### Calculated density, volume per atom and formation energy of crystals that contain strontium

The table lists the density, volume per atom and formation energy of 9 crystals that contain strontium, calculated with MACE-MPA-0 in MACE 0.3.16. The mean atomic mass in the table is determined by the composition alone and is not an output of the calculations. Calculations of this kind do not establish whether all of these crystals can be synthesized. Some of them exist only as computed structures.

| crystal | mean atomic mass (u) | density (g/cm³) | volume per atom (Å³) | formation energy (eV/atom) |
|---|---|---|---|---|
| Sr2NbBiSe6 (P4/mmm) | 95.1 | 5.117 | 30.9 | −0.811 |
| SrLiSn (P6_3/mmc) | 71.1 | 4.077 | 29.0 | −0.532 |
| Sr2LaBiO6 (P4/mmm) | 61.9 | 5.892 | 17.4 | −2.288 |
| BaSrPtO4 (I4mm) | 69.1 | 7.451 | 15.4 | −1.949 |
| BaSrHf2O6 (P4/mmm) | 67.8 | 7.747 | 14.5 | −3.523 |
| SrRuO3 (C2/m) | 47.3 | 5.937 | 13.2 | −1.892 |
| SrPt3O4 (Pm-3n) | 92.1 | 11.813 | 12.9 | −1.149 |
| SrLiNb2O6 (Cmmm) | 37.6 | 4.875 | 12.8 | −2.732 |
| BaSrGe2O6 (Fm-3m) | 46.6 | 6.431 | 12.0 | −2.262 |

Among the listed crystals, the volume per atom is largest for Sr2NbBiSe6 (30.9 Å³) and smallest for BaSrGe2O6 (12.0 Å³). For most pairs of crystals in the table, the one with the larger volume per atom also has the higher mean atomic mass.

Sr2LaBiO6 and SrPt3O4 do not follow this trend. Sr2LaBiO6 has the larger volume per atom (17.4 Å³ against 12.9 Å³), but its mean atomic mass is lower (61.9 u against 92.1 u). SrPt3O4 and SrLiNb2O6 have nearly the same volume per atom (12.9 Å³ and 12.8 Å³) but clearly different values of mean atomic mass (92.1 u and 37.6 u).